Listed below are 9 phosphorus-doped crystals together with their density of states near the Fermi level and change in volume per atom. These values were obtained from PBEsol calculations in the unnamed plane-wave code.

```
crystal    crystal structure                     defect  DOS within 0.4 eV of the Fermi level (states/eV per atom)  change in volume (%)
Mg2VO4                spinel  P-doped, cell of 28 atoms                                                       0.29                   4.7
Nb4N3                 I4/mmm  P-doped, cell of 35 atoms                                                       0.44                   3.2
MoSi5C6                   Cm  P-doped, cell of 36 atoms                                                       0.16                   2.6
Y2CS                    R-3m  P-doped, cell of 28 atoms                                                       0.12                   2.3
Hf6O                   P-31c  P-doped, cell of 42 atoms                                                       0.61                   2.1
Nb4VSe8             P6_3/mmc  P-doped, cell of 26 atoms                                                       0.44                  -0.5
Ir3Te4Se4                P-1  P-doped, cell of 33 atoms                                                       0.36                  -0.8
Cu3AsS4                I-42m  P-doped, cell of 32 atoms                                                       0.22                  -1.5
GaTe               rock salt  P-doped, cell of 32 atoms                                                       0.36                  -2.2
```

Of the crystals in the table, P-doped Mg2VO4 has the largest change in volume per atom, at 4.7 %, and P-doped GaTe has the smallest, at -2.2 %. Within this set of crystals, the density of states near the Fermi level shows no evident dependence on the change in volume per atom.